Worked example: volume per atom and density of crystals of space group Pnma

Using VASP 6.6.1 at the PBE+D3(BJ) level, we computed the volume per atom and density of 11 crystals of space group Pnma. The table collects these results. The column with the mean atomic mass comes straight from the formula, not from the calculations.

| crystal | mean atomic mass (u) | volume per atom (Å³) | density (g/cm³) |
|---|---|---|---|
| Bi | 209 | 32.76 | 10.6 |
| RuP | 66 | 13.13 | 8.3 |
| RhSi | 65 | 13.46 | 8.1 |
| BiSI | 123 | 29.84 | 6.8 |
| YAlRh | 73 | 18.63 | 6.5 |
| SnSe | 99 | 26.23 | 6.3 |
| SnS | 75 | 23.70 | 5.3 |
| Sb2S3 | 68 | 23.41 | 4.8 |
| TiSi | 38 | 14.30 | 4.4 |
| BaZrS3 | 65 | 24.64 | 4.4 |
| GeS | 52 | 21.35 | 4.1 |

Crystals with a higher mean atomic mass mostly have a larger volume per atom as well, although this is a tendency rather than a strict rule. A counterexample is found in YAlRh and BaZrS3: 73 u against 65 u in mean atomic mass, so YAlRh has the higher mean atomic mass, but 18.63 Å³ against 24.64 Å³ in volume per atom, so its volume per atom is smaller. Compare RuP and BaZrS3. The mean atomic mass hardly differs (66 u against 65 u), while the volume per atom differs clearly (13.13 Å³ against 24.64 Å³).